## A computational survey of minimum direct gaps in crystals of space group I4/m that contain oxygen

We report the minimum direct gaps of 6 crystals of space group I4/m that contain oxygen, calculated at the PBE0 level with VASP. Structural relaxation was carried out beforehand at the PBEsol level. The mean atomic mass is not a calculated quantity but follows directly from the chemical formula.

| crystal | minimum direct gap (eV) | mean atomic mass (u) |
|---|---|---|
| Sr2TiSnO6 | 5.439 | 43.8 |
| Sr2HfTiO6 | 5.089 | 49.8 |
| Sr2HfSnO6 | 6.716 | 56.8 |
| Sr2ZrHfO6 | 6.298 | 54.1 |
| PbTiO3 | 4.091 | 60.6 |
| Sr2ZrTiO6 | 5.051 | 41.0 |

Within this set, the minimum direct gap shows no evident dependence on the mean atomic mass. The mean minimum direct gap is 6.034 eV for the 3 crystals that contain hafnium and 4.860 eV for all others. Across the table, the minimum direct gap spans from 4.091 eV in PbTiO3 up to 6.716 eV in Sr2HfSnO6.